Calculated values of elastic constant C12, shear modulus, formation energy and band gap for crystals of four elements

In the table that follows, 9 crystals of four elements are listed together with their elastic constant C12, shear modulus, formation energy and band gap. These values were not measured but calculated, with SOGGA in VASP.

| crystal | C12 (GPa) | shear modulus (GPa) | formation energy (eV/atom) | band gap (eV) |
|---|---|---|---|---|
| Hf2SiGeO8 (I-4m2) | 82.5 | 100.34 | -2.97 | 4.8 |
| Zr2SiGeO8 (I-4m2) | 77.7 | 92.17 | -2.91 | 4.7 |
| Zn2BeSeS2 (I-4m2) | 37.5 | 37.59 | -0.76 | 2.4 |
| MgZn2SeS2 (I-4m2) | 35.4 | 25.29 | -0.90 | 2.0 |
| Mg2AlCuSe4 (I-42m) | 52.2 | 18.64 | -0.82 | 1.4 |
| Mg2GaAgSe4 (I-42m) | 50.0 | 15.51 | -0.75 | 1.4 |
| Al4SeC2S (I-4) | 81.6 | 62.28 | -0.41 | 1.3 |
| In4SeC2S (I-4) | 68.5 | 35.80 | 0.21 | 0.5 |
| YSc2InN4 (P4/mmm) | 105.1 | 131.60 | -1.37 | 0.4 |

As a tendency, the elastic constant C12 increased along with the shear modulus across the table. This did not hold for Zn2BeSeS2 and Mg2AlCuSe4. The shear modulus of Zn2BeSeS2 was higher (37.59 GPa against 18.64 GPa), while its elastic constant C12 was lower (37.5 GPa against 52.2 GPa). The 6 crystals that contain selenium had a mean elastic constant C12 of 54.2 GPa, the others one of 88.4 GPa. The highest elastic constant C12 in the table was that of YSc2InN4, 105.1 GPa, and the lowest was that of MgZn2SeS2, 35.4 GPa.